Comparing crystals that contain nitrogen by minimum direct gap and effective electron mass

Using PBE in SIESTA 5.4.2, we calculated the minimum direct gap and effective electron mass of 14 crystals that contain nitrogen, and the results are collected in the table below. The crystal structures had already been relaxed with PBEsol before these calculations were made. The mean atomic mass is given by the formula of each crystal, not by the calculations.

```
crystal           minimum direct gap (eV)  mean atomic mass (u)  electron mass (mₑ)
Sn3N4 (Fd-3m)                         0.5                  58.9               0.084
Sn3N4 (I-43d)                         0.5                  58.9               0.133
YAlN2 (P-6m2)                         0.4                  36.0               0.143
Mg2GeSnN4 (Pc)                        1.9                  37.0               0.197
YGaIn2N4 (I-4)                        1.4                  55.5               0.236
ScInN2 (Pmm2)                         1.4                  46.9               0.286
YSc3InN5 (Cm)                         1.3                  40.9               0.376
Sc4InN5 (C2/m)                        1.4                  36.5               0.408
YSc2Ga2N5 (R3m)                       1.4                  38.8               0.409
RbInH8N4 (P4/n)                       2.8                  18.9               0.422
YSc2In2N5 (C2/m)                      1.5                  47.8               0.471
Sc2AlInN4 (R-3m)                      2.1                  36.0               0.512
Si5GeN8 (I-4)                         3.8                  23.2               0.637
AlBN2 (Pmc2_1)                        4.7                  16.5               0.679
```

On the whole, crystals with a larger effective electron mass also have a larger minimum direct gap, though the rule is not strict. The comparison of Sc4InN5 with Mg2GeSnN4 goes against the trend. With 0.408 mₑ to 0.197 mₑ, Sc4InN5 has the larger effective electron mass, but with 1.4 eV to 1.9 eV, its minimum direct gap is the smaller of the two. Another pair that goes against the trend is YSc3InN5 and YGaIn2N4. Although YSc3InN5 has a larger effective electron mass (0.376 mₑ, against 0.236 mₑ for YGaIn2N4), its minimum direct gap is smaller: 1.3 eV as opposed to 1.4 eV. For minimum direct gap, AlBN2 sits at the upper end of the table with 4.7 eV and YAlN2 at the lower end with 0.4 eV.